### A table of volume per atom and shear modulus for crystals of space group I-42d

We calculated the volume per atom and shear modulus of 17 crystals of space group I-42d with PBEsol. The calculations used VASP 6.6.1. The table gives the results.

```json
[
  {"crystal": "LiPN2", "volume per atom (Å³)": 9.299, "shear modulus (GPa)": 99},
  {"crystal": "MgSiN2", "volume per atom (Å³)": 10.611, "shear modulus (GPa)": 97},
  {"crystal": "B2TeC", "volume per atom (Å³)": 11.328, "shear modulus (GPa)": 143},
  {"crystal": "AlAgO2", "volume per atom (Å³)": 12.530, "shear modulus (GPa)": 16},
  {"crystal": "ZnBeS2", "volume per atom (Å³)": 16.501, "shear modulus (GPa)": 48},
  {"crystal": "Al2TeC", "volume per atom (Å³)": 18.520, "shear modulus (GPa)": 52},
  {"crystal": "ZnSiP2", "volume per atom (Å³)": 18.739, "shear modulus (GPa)": 55},
  {"crystal": "ScCuS2", "volume per atom (Å³)": 20.299, "shear modulus (GPa)": 11},
  {"crystal": "MgSiP2", "volume per atom (Å³)": 20.712, "shear modulus (GPa)": 32},
  {"crystal": "MgSiAs2", "volume per atom (Å³)": 23.383, "shear modulus (GPa)": 27},
  {"crystal": "TlAgS2", "volume per atom (Å³)": 24.902, "shear modulus (GPa)": 14},
  {"crystal": "NaAlSe2", "volume per atom (Å³)": 25.783, "shear modulus (GPa)": 9},
  {"crystal": "MgHfAs2", "volume per atom (Å³)": 27.069, "shear modulus (GPa)": 11},
  {"crystal": "AlAuTe2", "volume per atom (Å³)": 29.488, "shear modulus (GPa)": 20},
  {"crystal": "InCuTe2", "volume per atom (Å³)": 29.608, "shear modulus (GPa)": 21},
  {"crystal": "ZnCdTe2", "volume per atom (Å³)": 30.894, "shear modulus (GPa)": 18},
  {"crystal": "LiInTe2", "volume per atom (Å³)": 32.426, "shear modulus (GPa)": 10}
]
```

Shear modulus and volume per atom mostly run in opposite directions. A higher shear modulus usually comes with a smaller volume per atom. An exception is InCuTe2. Its shear modulus of 21 GPa is higher than the 11 GPa of ScCuS2. Its volume per atom of 29.608 Å³ is larger than the 20.299 Å³ of ScCuS2. Along MgSiN2 97 GPa, MgSiP2 32 GPa, MgSiAs2 27 GPa, the shear modulus goes down at each step. The series differs in one element, which moves down its group.